For 14 crystals that contain oxygen I give here the volume per atom, band gap and density. The values come from my own calculations with r2SCAN, run in VASP 6.6.1.

| crystal | volume per atom (Å³) | band gap (eV) | density (g/cm³) |
|---|---|---|---|
| Hf2WMoO10 (Pm) | 12.840 | 1.23 | 7.4 |
| KTaO3 (cubic perovskite) | 12.761 | 2.58 | 7.0 |
| Sr2CuAuO4 (C2/m) | 15.091 | 1.31 | 6.9 |
| Ba3SrSn2O8 (Amm2) | 16.097 | 3.44 | 6.4 |
| W3MoO12 (Amm2) | 14.038 | 0.67 | 6.2 |
| BaSrScSbO6 (R3) | 13.552 | 4.32 | 6.0 |
| Zr2HfSiO8 (Cm) | 12.787 | 4.04 | 5.6 |
| SrTi2SnO6 (P4mm) | 12.383 | 1.41 | 5.3 |
| Li2TaNbO6 (Fm-3m) | 12.164 | 2.42 | 5.2 |
| MgZnGe2O6 (Cm) | 10.757 | 1.04 | 5.1 |
| NaCuO2 (Cmc2_1) | 11.765 | 1.31 | 4.2 |
| K3TaO8 (I-42m) | 15.030 | 3.80 | 3.9 |
| Na2TiCrO6 (P4/mmm) | 10.652 | 0.00 | 3.8 |
| NaP3H2O9 (P-1) | 10.131 | 6.44 | 2.9 |

No crystal here exceeds the band gap of NaP3H2O9, which is 6.44 eV, and none falls below that of Na2TiCrO6, which is 0.00 eV. Sorting the crystals by volume per atom brings no clear order into their band gap. Hf2WMoO10 and Zr2HfSiO8 have nearly the same volume per atom, 12.840 Å³ and 12.787 Å³, but clearly different band gaps: 1.23 eV and 4.04 eV.